### Crystals that contain tungsten, shear modulus and transverse speed of sound from calculation

The table lists the shear modulus and transverse speed of sound of 11 crystals that contain tungsten, calculated with PET-OMat-S in UPET 0.3.1.

| crystal | structure | shear modulus (GPa) | transverse speed of sound (km/s) |
|---|---|---|---|
| MgWN2 | P6_3/mmc | 192 | 4.40 |
| W2PN3 | Cm | 152 | 3.74 |
| TaCr2WN2 | P4mm | 147 | 3.43 |
| Ti2WSiC4 | P3m1 | 61 | 3.21 |
| TaWO5 | Amm2 | 74 | 3.17 |
| HfWO4 | Pc | 85 | 2.92 |
| Hf3WSi8 | Amm2 | 69 | 2.89 |
| HfW2SnN4O4 | Cm | 64 | 2.88 |
| FeNiPtW | P4mm | 98 | 2.55 |
| ZnCdW2O8 | P2 | 41 | 2.33 |
| TiNbW2Si4 | Pmm2 | 44 | 2.26 |

The shear modulus ranges from 41 GPa for ZnCdW2O8 to 192 GPa for MgWN2. A higher transverse speed of sound is mostly accompanied by a higher shear modulus. Ti2WSiC4 deviates from this trend: its transverse speed of sound (3.21 km/s) exceeds that of FeNiPtW (2.55 km/s), yet its shear modulus (61 GPa) is lower than that of FeNiPtW (98 GPa). The 4 crystals that contain nitrogen have a mean shear modulus of 139 GPa, against 67 GPa for the remainder.